Crystals of space group P4/nmm: Poisson's ratio, mean nearest-neighbour distance and lattice parameter c

Here you find calculated Poisson's ratio, mean nearest-neighbour distance and lattice parameter c for 7 crystals of space group P4/nmm. The method is AM05, and the program is SIESTA 5.4.2.

```
crystal  Poisson's ratio  mean nearest-neighbour distance (Å)  c (Å)
NaMgSb            0.2580                               3.0069   7.67
SnClF             0.3324                               2.6750   7.23
PbClF             0.3362                               2.7286   7.22
CaClF             0.2819                               2.5528   6.80
MoSiAs            0.2788                               2.5524   7.69
NaMgBi            0.2684                               3.0902   7.84
BaClF             0.3098                               2.8398   7.24
```

The Poisson's ratio spans from 0.2580 for NaMgSb to 0.3362 for PbClF. Compare the Poisson's ratio and lattice parameter c columns. Mostly, where the Poisson's ratio is higher, the lattice parameter c is smaller. Not all crystals follow it. SnClF has a higher Poisson's ratio than CaClF, 0.3324 versus 0.2819. Its lattice parameter c, however, is larger: 7.23 Å versus 6.80 Å. 4 crystals in the table contain chlorine. Their mean Poisson's ratio is 0.3151. For the others, the mean is 0.2684.